**A table of ionisation energy, electron affinity and band gap for sheets that contain germanium**

Here we look at 7 sheets that contain germanium. For each one, the table gives the ionisation energy, electron affinity and band gap as calculated with LDA using GPAW 26.7.0. These calculations start from structures that had already been relaxed with rVV10.

| crystal | form | ionisation energy (eV) | electron affinity (eV) | band gap (eV) |
|---|---|---|---|---|
| GeSnF4 | 2 layers | 6.60 | 2.89 | 3.71 |
| Ge3SnI8 | single layer | 5.74 | 3.85 | 1.89 |
| GeS | 4 layers | 5.22 | 3.86 | 1.36 |
| Ge2SeS | 4 layers | 5.02 | 3.90 | 1.12 |
| GeSe | 4 layers | 4.97 | 4.06 | 0.91 |
| Cr2SiGeSe6 | 2 layers | 5.71 | 5.12 | 0.59 |
| Al2Ge2Se5 | single layer | 5.60 | 5.42 | 0.18 |

The largest band gap belongs to GeSnF4, at 3.71 eV. At the other end sits Al2Ge2Se5, whose band gap of 0.18 eV is the smallest in the table. Sorting the table by electron affinity gives the crystals in exactly the reverse of the order you get by sorting by band gap.